We calculated the distance to the site's neighbours, change in volume per atom and substitution energy of 17 point defects in crystals that contain niobium with PBEsol, using VASP. The results are collected in the table.

```
crystal     crystal structure                                                              defect  mean distance to neighbours (Å)  change in volume (%)  substitution energy (eV)
NbAsO5                 P4/nmm                                          Si-doped, cell of 28 atoms                             1.63                 -1.32                    -3.110
Nb2C                     Pnma                                           N-doped, cell of 24 atoms                             2.17                 -0.51                    -1.582
NbC                    I4/mmm  N-doped, +1.6% biaxial strain in the (001) plane, cell of 32 atoms                             2.31                 -0.01                    -1.356
TaNb5As3P3                 C2                                           S-doped, cell of 36 atoms                             2.54                 -0.08                    -0.274
NbSi2                  I4/mmm                                          Mo-doped, cell of 27 atoms                             2.66                 -0.93                    -0.155
TiNbCN                 P4/mmm                                          Ta-doped, cell of 32 atoms                             2.16                  0.02                    -0.113
Ti2NbAs2C                P3m1                                          Zr-doped, cell of 24 atoms                             2.65                  1.53                    -0.076
TaNbCo4                 F-43m                                          Mn-doped, cell of 24 atoms                             2.33                  0.49                    -0.062
Ti3NbAl2C2               P3m1                                          Hf-doped, cell of 32 atoms                             2.23                  0.94                     0.034
NbAl3                  I4/mmm                                          Ta-doped, cell of 36 atoms                             2.81                 -0.05                     0.424
HfNbCN                  P-6m2                                           B-doped, cell of 32 atoms                             2.25                  0.67                     0.872
TiNbC2                   R-3m                                           P-doped, cell of 28 atoms                             2.36                  3.27                     1.127
NbAl6W                   Cmmm                                          Sn-doped, cell of 32 atoms                             2.87                  1.67                     1.599
Ti3Nb2N5                 C2/m                                           S-doped, cell of 30 atoms                             2.38                  3.65                     2.522
NbMoN2                  P-6m2                                          Sn-doped, cell of 36 atoms                             2.35                  2.24                     2.705
HfTaNb2N4                P3m1                                           S-doped, cell of 32 atoms                             2.35                  2.92                     3.470
ZrNbO4                  P-4m2                                          In-doped, cell of 24 atoms                             2.10                  1.27                     4.265
```

The substitution energy ranges from -3.110 eV for Si-doped NbAsO5 to 4.265 eV for In-doped ZrNbO4. If one sorts the crystals by substitution energy, the change in volume per atom mostly increases along with it: a higher substitution energy tends to come with a larger change in volume per atom. The tendency does not hold for In-doped ZrNbO4 and P-doped TiNbC2. With 4.265 eV against 1.127 eV, In-doped ZrNbO4 has the higher substitution energy, but with 1.27 % against 3.27 %, its change in volume per atom is smaller. If we separate the 3 crystals that contain arsenic from the rest, their mean substitution energy is -1.153 eV, against 0.982 eV for the rest.

The defects are neutral, and their energies are for atoms exchanged with the pure elements.